**Band gaps of crystals of space group R3m**

For 12 crystals of space group R3m we have calculated the band gaps with HSE06, using VASP 6.6.1, and the results are collected in the following table. A word on the structures: they were relaxed with PBEsol before the calculations reported here. The mean atomic mass in the table is not a result of the calculations. It follows directly from the formula.

| crystal | mean atomic mass (u) | band gap (eV) |
|---|---|---|
| ScBiO3 | 60.39 | 4.153 |
| Ca3BiPO8 | 37.55 | 3.108 |
| ZnBe3Se2S2 | 39.31 | 2.635 |
| Li3NbTe3S | 66.07 | 2.161 |
| HfSiC2 | 57.65 | 2.014 |
| Al4AsP3 | 34.47 | 1.997 |
| AlIn3P4 | 61.92 | 1.922 |
| TiCdP2 | 55.56 | 0.824 |
| CdPbTeS | 119.82 | 0.741 |
| Ge4SnTe2S3 | 76.06 | 0.452 |
| Cd2AsCl | 83.80 | 0.000 |
| AlIn3Sb3N | 93.84 | 0.000 |

Crystals with a larger band gap tend to have a lower mean atomic mass, though the rule is not without exceptions. The tendency does not hold for ScBiO3 and Al4AsP3. Here the crystal with the larger band gap, ScBiO3 (4.153 eV against 1.997 eV), has the higher mean atomic mass: 60.39 u against 34.47 u. Li3NbTe3S and TiCdP2 also do not follow the tendency. With 2.161 eV, the band gap of Li3NbTe3S is larger than the 0.824 eV of TiCdP2, while the mean atomic mass of Li3NbTe3S, 66.07 u, is higher than that of TiCdP2, 55.56 u. Among the 3 crystals that contain cadmium, the mean band gap is 0.522 eV. The remaining crystals have a mean of 2.049 eV.